I calculated the net spin moments per atom of 8 crystals that contain iron with LDA in CP2K 2026.2. The results are in the table. Before these calculations, the structures were relaxed with PBE, a different method. The mean atomic masses are taken from the formulas and were not calculated.

| crystal | structure | net moment per atom (μB) | mean atomic mass (u) |
|---|---|---|---|
| FeNi2B3 | C2/m | 0.12 | 34 |
| Fe7NiB4 | Amm2 | 1.17 | 41 |
| Fe5Ni3B4 | Pm | 0.94 | 42 |
| Fe2PbO4 | Ama2 | 0.00 | 55 |
| FeNi2 | Cmmm | 1.38 | 58 |
| FeNi2 | I4/mmm | 1.31 | 58 |
| FeNi3 | Cu3Au type | 1.22 | 58 |
| FeCo3 | P-6m2 | 1.84 | 58 |

Of the crystals in the table, FeCo3 has the largest net spin moment per atom, 1.84 μB, and Fe2PbO4 the smallest net spin moment per atom, 0.00 μB. Crystals with a larger net spin moment per atom mostly have a higher mean atomic mass as well, though not without exceptions. Fe7NiB4 and Fe2PbO4 go against this. The net spin moment per atom of Fe7NiB4 is larger (1.17 μB against 0.00 μB), but its mean atomic mass is lower (41 u against 55 u).